# Results for films that contain aluminium: work function and density of states near the Fermi level

Below are the calculated work function and density of states near the Fermi level of 12 films that contain aluminium. The calculations used PBEsol as implemented in GPAW. All crystals were first relaxed with PBE, and the calculations were then performed on the relaxed structures.

```
crystal,crystal structure,film,work function (eV),DOS within 0.2 eV of the Fermi level (states/eV per atom)
Al2CoRu(110),Heusler,8.3 Å,4.8,0.910
AlRu(110),CsCl type,10.6 Å,4.8,0.988
AlNi2As(100),Pmn2_1,7.0 Å,4.7,0.521
AlAu4(311),–,"12 Å, Al at the surface",4.7,0.343
Al3Ni2(10-10),P-3m1,10.5 Å,4.6,0.432
TaAl3(100),I4/mmm,3.9 Å,4.3,1.010
AlCu(11-20),WC type,7.0 Å,4.2,0.312
AlCoAg(100),I4mm,7.3 Å,4.1,1.045
Ti2AlGa(110),P4/mmm,8.0 Å,4.1,1.105
Zr3Al(111),–,"8 Å, Al at the surface",4.1,1.783
HfAl2(10-10),P6_3/mmc,9.1 Å,4.0,0.501
CaAl2C2(110),P2/m,10.0 Å,3.4,0.212
```

In density of states near the Fermi level, the table spans from CaAl2C2(110), at 0.212 states/eV per atom, up to Zr3Al(111), at 1.783 states/eV per atom. Knowing the density of states near the Fermi level of a crystal in this set says little about its work function.